For 6 crystals of two elements, the table gives the minimum optical phonon frequency, elastic constant C13 and Poisson's ratio. The values come from calculations with AM05, carried out in VASP 6.6.1.

| crystal | structure | min. optical phonon at Γ (cm⁻¹) | C13 (GPa) | Poisson's ratio |
|---|---|---|---|---|
| PtAs | NiAs type | 47.12 | 121.29 | 0.4200 |
| InAu2 | I4/mmm | 83.43 | 104.87 | 0.4199 |
| In2Ir | P4/mmm | 90.17 | 83.70 | 0.3140 |
| In2Pd | P4/mmm | 69.07 | 74.27 | 0.3699 |
| ZnS | wurtzite | 70.53 | 43.18 | 0.3024 |
| CdS | wurtzite | 46.81 | 41.59 | 0.3578 |

On the whole, the crystals with the higher elastic constant C13 are also those with the higher Poisson's ratio. One exception is In2Ir. Its elastic constant C13 of 83.70 GPa exceeds the 74.27 GPa of In2Pd, but its Poisson's ratio (0.3140) is lower than that of In2Pd (0.3699). At 0.4200, the Poisson's ratio of PtAs is the highest in the table. At the other end stands ZnS, with 0.3024.